Table of band gaps, calculated with HSEsol in VASP 6.6.1, covering 12 crystals of space group C2/m. Structures were relaxed beforehand with PBEsol. The mean atomic mass is not a calculated result but follows from the formula.

<table>
<tr><th>crystal</th><th>band gap (eV)</th><th>mean atomic mass (u)</th></tr>
<tr><td>ScInO3</td><td>4.5</td><td>41.55</td></tr>
<tr><td>NaTi2BiO6</td><td>4.0</td><td>42.37</td></tr>
<tr><td>V2Zn2O7</td><td>3.3</td><td>31.33</td></tr>
<tr><td>Al3Cu2AgO6</td><td>3.2</td><td>34.33</td></tr>
<tr><td>GeSn3O8</td><td>2.6</td><td>46.40</td></tr>
<tr><td>AlCu3Rh2O6</td><td>2.6</td><td>43.29</td></tr>
<tr><td>Sc3Ga2N5</td><td>2.2</td><td>34.43</td></tr>
<tr><td>YSc6InN8</td><td>1.3</td><td>36.59</td></tr>
<tr><td>Y6ScGaN8</td><td>1.2</td><td>47.51</td></tr>
<tr><td>ZrTiSn2S8</td><td>0.8</td><td>52.75</td></tr>
<tr><td>Ru3OsSb8</td><td>0.6</td><td>122.29</td></tr>
<tr><td>Mn5Se8</td><td>0.0</td><td>69.73</td></tr>
</table>

Range of band gap: from 0.0 eV for Mn5Se8 up to 4.5 eV for ScInO3. On the whole, crystals with a larger band gap have a lower mean atomic mass, though not without exception.

The trend fails for ScInO3 and Al3Cu2AgO6. Although the band gap of ScInO3 is larger (4.5 eV, against 3.2 eV), its mean atomic mass is higher, at 41.55 u against 34.33 u. NaTi2BiO6 and Sc3Ga2N5 also go against the trend. NaTi2BiO6 has the larger band gap (4.0 eV against 2.2 eV), yet its mean atomic mass is higher (42.37 u against 34.43 u). Averaged over the 6 crystals that contain oxygen, the band gap is 3.4 eV. The remaining crystals average 1.0 eV.